### Calculated distance to the site's neighbours and change in volume per atom of point defects in crystals that contain gallium

The distance to the site's neighbours and change in volume per atom of 9 point defects in crystals that contain gallium were calculated with PBEsol. The program was VASP 6.6.1. The results are in the table.

| crystal | crystal structure | defect | mean distance to neighbours (Å) | change in volume (%) |
|---|---|---|---|---|
| GaB2P3 | P3m1 | Se-doped, cell of 24 atoms | 2.104 | 0.68 |
| AlGa7As5P3 | Pm | 7.14% Si | 2.400 | 0.28 |
| GaAlAs2 | Cm | Ge-doped, cell of 24 atoms | 2.446 | 0.30 |
| Ga4In3As5P2 | R3m | 6.67% Te | 2.761 | 1.94 |
| AlGa2As2P | Cm | 16.7% Cd, −1% biaxial strain in the (001) plane | 2.543 | 0.87 |
| Mg4GaBi | R-3m | Al-doped, cell of 24 atoms | 3.046 | -0.96 |
| AlGa2In3As6 | P-4m2 | Ge-doped, cell of 24 atoms | 2.533 | 0.07 |
| Ga3InN4 | P3m1 | 25% C | 2.023 | 2.45 |
| Ga3Sb2As | Imm2 | In-doped, cell of 30 atoms | 2.718 | 1.41 |

There is no clear connection between the change in volume per atom and the distance to the site's neighbours in these data. Of all the crystals, Al-doped Mg4GaBi has the largest distance to the site's neighbours. It is 3.046 Å. At the other end stands Ga3InN4 with 25% C, with 2.023 Å.